## Table of mean nearest-neighbour distance and density for crystals that contain gold

This table covers 18 crystals that contain gold. Their mean nearest-neighbour distance and density were obtained from calculations with SevenNet-l3i5 in SevenNet. Unlike the other columns, the mean atomic mass derives from the formula rather than from the calculations.

| crystal | mean nearest-neighbour distance (Å) | mean atomic mass (u) | density (g/cm³) |
|---|---|---|---|
| AuPt (CsCl type) | 2.80 | 196.03 | 19.3 |
| CuAu2 (P-3m1) | 2.69 | 152.50 | 15.5 |
| AuBi (P4/mmm) | 3.18 | 202.97 | 13.8 |
| LiAu2 (CdI2 type) | 2.81 | 133.63 | 13.3 |
| AuPb2 (I4/mcm) | 3.10 | 203.79 | 12.5 |
| MnAu (CsCl type) | 2.80 | 125.95 | 12.4 |
| CoCu2Au (F-43m) | 2.59 | 95.75 | 11.9 |
| TiAu (CsCl type) | 2.84 | 122.42 | 11.5 |
| InAu3O2 (R-3m) | 2.09 | 122.95 | 11.3 |
| Nb3Au (Pm-3n) | 2.71 | 118.92 | 10.9 |
| PrAl2Au2 (P4/nmm) | 2.73 | 117.76 | 9.4 |
| LaAuGe (P6_3mc) | 2.82 | 136.17 | 9.3 |
| InAuO2 (R-3m) | 2.11 | 85.95 | 9.3 |
| Ga3Au (Pm-3n) | 2.73 | 101.53 | 9.0 |
| In4Au (I4/mmm) | 3.14 | 131.25 | 8.6 |
| LaAlAu2O4 (C2/m) | 2.03 | 77.98 | 8.5 |
| CdAu3P6 (C2) | 2.30 | 88.92 | 7.3 |
| NaSc2AuO4 (C2/m) | 2.07 | 46.73 | 5.4 |

Where the mean nearest-neighbour distance is larger, the mean atomic mass is usually higher too. One departure from the trend concerns TiAu and CuAu2. The mean nearest-neighbour distance is 2.84 Å for TiAu and 2.69 Å for CuAu2, while the mean atomic mass is 122.42 u and 152.50 u respectively, so the mean atomic mass of TiAu is lower.